Calculations with GPAW 26.7.0 at the PBE level supply the minimum optical phonon frequency, maximum zone-centre phonon frequency without LO shift and bulk modulus of the 10 crystals of space group Cm that contain sulfur assembled in the table. Only the mean atomic mass is independent of the calculations, being determined by the formula alone.

| crystal | mean atomic mass (u) | min. optical phonon at Γ (cm⁻¹) | max. phonon at Γ, no LO shift (cm⁻¹) | bulk modulus (GPa) |
|---|---|---|---|---|
| Zn3Be3Se2S4 | 42.45 | 90 | 563.69 | 75.0 |
| Li2CuTeS3I | 53.51 | 60 | 366.52 | 27.4 |
| GaInS3 | 56.14 | 60 | 384.77 | 23.9 |
| Rb2K2Se3S3 | 58.22 | 34 | 430.79 | 13.1 |
| GeSnS2 | 63.86 | 75 | 237.17 | 35.1 |
| Zn2CdSe2S | 72.20 | 52 | 284.45 | 56.2 |
| Cs2Rb2Se3S3 | 76.98 | 30 | 443.87 | 11.1 |
| Na2Bi2TeS3 | 85.97 | 37 | 225.20 | 32.2 |
| GeSnTeS | 87.75 | 63 | 193.52 | 28.4 |
| CuAu2TeS3I | 101.02 | 15 | 335.08 | 17.8 |

Taken together, the entries show the minimum optical phonon frequency growing with the bulk modulus in most cases, so that a higher bulk modulus mostly goes with a higher minimum optical phonon frequency. One departure from the trend concerns Zn2CdSe2S and GeSnTeS. Although the bulk modulus of Zn2CdSe2S is higher, at 56.2 GPa compared with 28.4 GPa, its minimum optical phonon frequency is lower, 52 cm⁻¹ against 63 cm⁻¹. The highest bulk modulus in the set belongs to Zn3Be3Se2S4 (75.0 GPa), and the lowest to Cs2Rb2Se3S3 (11.1 GPa). These calculations leave open whether each of the crystals can be made, and several of them have so far existed only on paper.